Calculations with HSE06@PBE in GPAW gave the minimum direct gaps of 7 crystals of space group P3m1 that contain sulfur. The table shows the results. All structures were first relaxed with LDA. The calculations here used those structures. The mean atomic mass is set by the formula of each crystal. The calculations do not affect it.

```
crystal,minimum direct gap (eV),mean atomic mass (u)
Cd8SeS7,1.7,75.2
LiBS2,2.4,20.5
Pb3TeSeS,0.6,143.4
CaZnSeS,2.9,54.1
Zn4SeS3,2.9,54.6
ZnCd3S4,2.4,66.4
MgZnSeS,3.1,50.2
```

Of all crystals here, MgZnSeS has the largest minimum direct gap, with 3.1 eV. At the other end is Pb3TeSeS, with 0.6 eV. In most cases, a larger minimum direct gap comes with a lower mean atomic mass. An exception is CaZnSeS. Its minimum direct gap of 2.9 eV is larger than the 2.4 eV of LiBS2. Its mean atomic mass of 54.1 u is higher than the 20.5 u of LiBS2. A mean minimum direct gap of 2.8 eV holds for the 4 crystals that contain zinc. The other crystals have a mean minimum direct gap of 1.6 eV.

These calculations do not show whether all of these crystals can be made. Some exist only on paper.